### Crystals of three elements: shear modulus, Debye temperature and Grüneisen parameter

UPET calculations with PET-OMAD-S gave the shear modulus, Debye temperature and Grüneisen parameter of the 10 crystals of three elements in the table.

| crystal | shear modulus (GPa) | elastic Debye temperature (K) | Grüneisen parameter at 300 K |
|---|---|---|---|
| ScIn2N3 (P-3m1) | 100.5 | 536.95 | 2.01 |
| YSc2N3 (P-3m1) | 146.3 | 770.11 | 1.86 |
| LiNi2P2 (I4/mmm) | 42.1 | 421.54 | 1.71 |
| YNiSb (half-Heusler) | 58.0 | 341.25 | 1.60 |
| KTcO4 (I4_1/a) | 10.7 | 233.07 | 1.51 |
| BiAsO4 (I4_1/a) | 44.0 | 345.67 | 1.49 |
| V2MoB6 (R-3m) | 187.2 | 914.84 | 1.09 |
| AlB3N4 (P-43m) | 228.2 | 1401.52 | 0.95 |
| TaSi2C3 (I-4m2) | 81.6 | 521.46 | 0.33 |
| Mg2TeSe (P-4m2) | 10.9 | 189.46 | 0.15 |

Of all entries, ScIn2N3 reaches the largest Grüneisen parameter, 2.01, while Mg2TeSe has the smallest Grüneisen parameter, 0.15. Here the Debye temperature gives no clear indication of the Grüneisen parameter.